Crystals that contain zinc: band gap, mean nearest-neighbour distance and longitudinal speed of sound

The values in the following table are band gap, mean nearest-neighbour distance and longitudinal speed of sound for 14 crystals that contain zinc, all computed with LDA in CP2K 2026.2.

```
crystal             band gap (eV)  mean nearest-neighbour distance (Å)  longitudinal speed of sound (km/s)
HgZnTe2 (P3m1)               0.00                               2.6656                                 3.2
ZnCd2Te3 (Imm2)              0.83                               2.6713                                 3.5
ZnCd2Se3 (Imm2)              0.54                               2.4859                                 3.9
Zn2TeS (R3m)                 0.22                               2.3798                                 4.5
ZnCd2S3 (Imm2)               1.10                               2.3717                                 4.6
Zn2CdS3 (P3m1)               1.32                               2.3285                                 5.0
ZrZn3 (Cu3Au type)           0.00                               2.8012                                 5.0
Zn2GePbP4 (I-4)              0.55                               2.3546                                 5.1
ZnAlGaSiAs4 (I-4)            1.22                               2.3830                                 5.4
ZnNi3 (Cu3Au type)           0.00                               2.4642                                 5.9
ZnP4 (P2_1/c)                0.00                               2.2238                                 5.9
ZnO (zinc blende)            0.64                               1.9549                                 6.0
ZnCo3C (Pm-3m)               0.00                               1.9802                                 7.1
Ca3ZnO4 (R-3m)               3.40                               2.2821                                 7.2
```

On the whole, the mean nearest-neighbour distance falls as the longitudinal speed of sound rises: where the longitudinal speed of sound is higher, the mean nearest-neighbour distance is mostly smaller. The tendency does not hold for ZnNi3 and Zn2CdS3. Although ZnNi3 has the higher longitudinal speed of sound, 5.9 km/s compared with 5.0 km/s, its mean nearest-neighbour distance of 2.4642 Å is larger than the 2.3285 Å of Zn2CdS3.